**Data set: films with (11-20) faces and their band gap and ionisation energy**

This exercise uses calculated data for 17 films with (11-20) faces. The table gives band gap and ionisation energy, obtained with PW91 in GPAW. Before these calculations, all structures had been relaxed with PBEsol.

```
crystal         crystal structure    film  band gap (eV)  ionisation energy (eV)
BeO(11-20)               wurtzite  10.8 Å          6.038                     7.4
BaCaF4(11-20)                R-3m   8.3 Å          5.509                     6.5
Li2HCl(11-20)                R-3m  15.0 Å          3.735                     5.5
LiTaO3(11-20)                 R3c   7.7 Å          2.956                     7.1
Zn2SeS(11-20)                 R3m   3.9 Å          2.638                     6.0
AlGaO3(11-20)                 R3c   9.8 Å          2.317                     7.1
Zn2TeSe(11-20)               P3m1   6.2 Å          2.221                     5.6
Ga2AsP(11-20)                 R3m   3.9 Å          1.761                     5.3
GaInAsP(11-20)               P3m1   8.1 Å          1.557                     5.2
MgZnNF(11-20)               P-6m2   7.0 Å          1.379                     4.6
ZnHgSeS(11-20)                R3m   6.1 Å          1.362                     5.7
Ga2PN(11-20)                 P3m1   5.3 Å          1.074                     5.4
InCuO2(11-20)                 R3m   3.4 Å          0.864                     5.0
GaInSb2(11-20)                R3m   8.9 Å          0.656                     4.6
InN(11-20)               wurtzite   7.1 Å          0.605                     5.4
GeTe(11-20)                   R3m   6.2 Å          0.457                     4.8
Al2AsP(11-20)                 R3m   5.9 Å          0.309                     5.3
```

The ionisation energy and the band gap go roughly hand in hand here. A higher ionisation energy generally comes with a larger band gap. An example against the trend is InN(11-20) compared with MgZnNF(11-20). With 5.4 eV against 4.6 eV, InN(11-20) has the higher ionisation energy. Its band gap, however, is smaller: 0.605 eV against 1.379 eV.

We find the same kind of exception for AlGaO3(11-20) and Li2HCl(11-20). Here AlGaO3(11-20) has the higher ionisation energy, 7.1 eV compared with 5.5 eV. Its band gap should then follow the tendency. Instead, the band gap of AlGaO3(11-20) is smaller, at 2.317 eV compared with 3.735 eV for Li2HCl(11-20). We now average the ionisation energy over two groups. For the 4 crystals that contain oxygen, the mean is 6.7 eV. For all others it is 5.4 eV. Compare Li2HCl(11-20) and InN(11-20). Their ionisation energies are nearly equal, 5.5 eV and 5.4 eV. Their band gaps differ clearly, 3.735 eV against 0.605 eV.